All values in the table are calculated results: the distance to the site's neighbours and change in volume per atom of 16 point defects in crystals that contain tin, obtained with PBE+D3(BJ) in VASP.

\begin{tabular}{lrrrr}
\hline
crystal & crystal structure & defect & mean distance to neighbours (Å) & change in volume (\%) \\
\hline
SnS2 & CdI2 type & 16.7\% Ga, +1.6\% biaxial strain in the (0001) plane & 2.5059 & -5.73 \\
PtSnSe2S2 & P3m1 & Al-doped, cell of 24 atoms & 2.5171 & -4.49 \\
ZrSnSe4 & P-3m1 & Ti-doped, cell of 24 atoms & 2.5918 & -2.60 \\
TiSnSe2S2 & P2/m & Nb-doped, cell of 24 atoms & 2.5038 & -2.09 \\
TiSnSe4 & P3m1 & Ga-doped, cell of 24 atoms & 2.6246 & -0.48 \\
PtSn2Se2S4 & P3m1 & 12.5\% Sb & 2.6316 & -0.45 \\
TaSnSe4 & P-3m1 & 25\% Nb & 2.6291 & 0.16 \\
ZrSnS4 & P3m1 & As-doped, cell of 24 atoms & 2.7357 & 0.49 \\
TiSn2Se2S4 & Cm & 16.7\% Cl & 2.6975 & 0.54 \\
ZrSnSeS3 & P3m1 & Cl-doped, cell of 24 atoms & 2.7633 & 0.84 \\
GeSn4Se5S5 & P3m1 & 25\% Bi & 2.8409 & 0.98 \\
PtSn3S8 & C2/m & Sb-doped, cell of 24 atoms & 2.9302 & 1.26 \\
Sn2TeSeS2 & P3m1 & 25\% Ga, +1\% biaxial strain in the (0001) plane & 2.9172 & 1.88 \\
ZrSnSe2S2 & P2/m & 12.5\% Cl, +3\% biaxial strain in the (100) plane & 2.8190 & 2.00 \\
Sn2SeS3 & P3m1 & Te-doped, cell of 24 atoms & 2.8704 & 2.55 \\
VSn4Se5S5 & Cm & 20\% Cl & 2.6805 & 2.62 \\
\hline
\end{tabular}

Crystals with a larger distance to the site's neighbours mostly also have a larger change in volume per atom. GeSn4Se5S5 with 25% Bi and VSn4Se5S5 with 20% Cl depart from this pattern. The distance to the site's neighbours is larger for GeSn4Se5S5 with 25% Bi (2.8409 Å) than for VSn4Se5S5 with 20% Cl (2.6805 Å), yet the change in volume per atom of GeSn4Se5S5 with 25% Bi, at 0.98 %, is smaller than the 2.62 % found for VSn4Se5S5 with 20% Cl. The change in volume per atom ranges from -5.73 % for SnS2 with 16.7% Ga up to 2.62 % for VSn4Se5S5 with 20% Cl. Although SnS2 with 16.7% Ga and Nb-doped TiSnSe2S2 are very close in distance to the site's neighbours, at 2.5059 Å and 2.5038 Å, their changes in volume per atom of -5.73 % and -2.09 % are far apart.